## Films that contain barium: work function and density of states near the Fermi level

This table covers 13 films that contain barium. For each crystal it gives the work function and density of states near the Fermi level. The values come from calculations with PBE, run in CP2K. The structures used here were not relaxed with the same method. Their relaxation had been done with PBEsol.

| crystal | crystal structure | film | work function (eV) | DOS within 0.2 eV of the Fermi level (states/eV per atom) |
|---|---|---|---|---|
| BaNi2As2(101) | I4/mmm | 7.7 Å | 4.00 | 0.67 |
| BaIn4(100) | I4/mmm | 7.4 Å | 3.87 | 0.72 |
| BaSrRh4Ge4(010) | C2/m | 8.4 Å | 3.79 | 0.53 |
| BaPtSb(11-20) | P-6m2 | 11.3 Å | 3.50 | 0.63 |
| BaMg2Pb2(100) | P4/nmm | 4.9 Å | 3.30 | 0.46 |
| Ba2Si3Ge(010) | Imm2 | 7.1 Å | 3.20 | 0.43 |
| BaMgGe(100) | P4/nmm | 6.9 Å | 3.11 | 0.48 |
| BaPtSi(001) | P2_13 | 13.3 Å | 3.00 | 0.43 |
| Ba3Al2Si2(100) | Immm | 10.6 Å | 2.96 | 0.86 |
| BaHg(110) | CsCl type | 11.6 Å | 2.57 | 0.84 |
| BaSi(001) | Cmcm | 8.2 Å | 2.44 | 0.89 |
| BaZrPI(11-20) | R3m | 6.1 Å | 2.40 | 0.68 |
| BaN2(010) | C2/c | 4.4 Å | 1.58 | 0.56 |

The density of states near the Fermi level is almost equal for BaNi2As2(101) (0.67 states/eV per atom) and BaZrPI(11-20) (0.68 states/eV per atom). The work function is not. It is 4.00 eV for BaNi2As2(101) and 2.40 eV for BaZrPI(11-20). In this table, the density of states near the Fermi level and the work function show no clear relation. Consider the 3 crystals that contain germanium. Their density of states near the Fermi level has a mean of 0.48 states/eV per atom. The other crystals have a mean density of states near the Fermi level of 0.67 states/eV per atom.